**Density, volume per atom and band gap of crystals that contain bismuth**

For 6 crystals that contain bismuth, the density, volume per atom and band gap were calculated with rev-vdW-DF2 in Quantum ESPRESSO. The results are listed in the table below.

```
crystal      structure  density (g/cm³)  volume per atom (Å³)  band gap (eV)
RuBiO3            P4mm              9.2                  12.9          0.000
WBiI             P-6m2             11.3                  25.5          0.000
GeBi2Sb2Se7      P-3m1              6.6                  27.1          0.159
ScGe2BiTe5        P3m1              6.4                  29.7          0.603
Bi4SeS            P3m1              8.7                  30.1          0.000
Bi3SbTe6            Pm              7.3                  34.3          0.200
```

Sorted by band gap, the crystals fall roughly into the reverse order by density. A larger band gap usually comes with a lower density. Bi3SbTe6 and GeBi2Sb2Se7 run against this tendency. Although the band gap of Bi3SbTe6 is larger, 0.200 eV as against 0.159 eV, its density (7.3 g/cm³) is higher than that of GeBi2Sb2Se7 (6.6 g/cm³).